### Computed Debye temperature and mean nearest-neighbour distance of crystals that contain aluminium

This table gives calculated values of the Debye temperature and mean nearest-neighbour distance for 8 crystals that contain aluminium. The calculations used PET-OMat-S and were carried out in UPET.

| crystal | structure | elastic Debye temperature (K) | mean nearest-neighbour distance (Å) |
|---|---|---|---|
| AlGa3Sb4 | P-43m | 260.6 | 2.6930 |
| AlGa6Sb3As4 | R3m | 281.9 | 2.5429 |
| Al2SbAs | P3m1 | 317.6 | 2.5453 |
| Al3Cu | Cu3Au type | 353.5 | 2.7706 |
| LaAl3Ni | I4mm | 374.0 | 2.5613 |
| TiAlCoCu | P4mm | 430.3 | 2.5206 |
| Al3CoNi | R3m | 454.4 | 2.5146 |
| TiAl6W | P4/mmm | 516.8 | 2.7041 |

The largest mean nearest-neighbour distance in the table belongs to Al3Cu, with 2.7706 Å. The smallest mean nearest-neighbour distance is that of Al3CoNi, with 2.5146 Å. The Debye temperature does not follow the mean nearest-neighbour distance in any recognizable way across the crystals listed.